Results for films that contain cobalt, maximum atomic spin moment and density of states near the Fermi level

All 9 films that contain cobalt in the table were run through FLEUR with WC to obtain their maximum atomic spin moment and density of states near the Fermi level. No relaxation was part of these runs. The structures had already been relaxed with PBEsol.

```
crystal        crystal structure                     film  max. spin moment of an atom (μB)  DOS within 0.2 eV of the Fermi level (states/eV per atom)
Al2CoAg(110)                   –   8 Å, Al at the surface                             0.096                                                        0.5
Co2B(101)                 I4/mcm                    6.4 Å                             1.258                                                        1.2
Co3Pt2Si(110)                  –  11 Å, Si at the surface                             1.735                                                        1.2
CoNi3(0001)             P6_3/mmc                    6.0 Å                             1.880                                                        1.5
Co3PdPt2(110)                  –  11 Å, Pd at the surface                             2.041                                                        1.3
FeCo2Pt(110)                   –   8 Å, Pt at the surface                             2.727                                                        1.1
FeCo(010)                 P2_1/m                   11.8 Å                             2.738                                                        1.0
Fe2CoNi(100)                Pmma                    3.5 Å                             2.849                                                        1.4
Fe4Co(001)                I4/mmm                   14.1 Å                             2.850                                                        1.1
```

Knowing the density of states near the Fermi level of a crystal here says little about its maximum atomic spin moment. At the top of the range sits Fe4Co(001), with a maximum atomic spin moment of 2.850 μB. Al2CoAg(110) is at the bottom with 0.096 μB. The 4 crystals that contain iron have a mean maximum atomic spin moment of 2.791 μB, against 1.402 μB for the rest.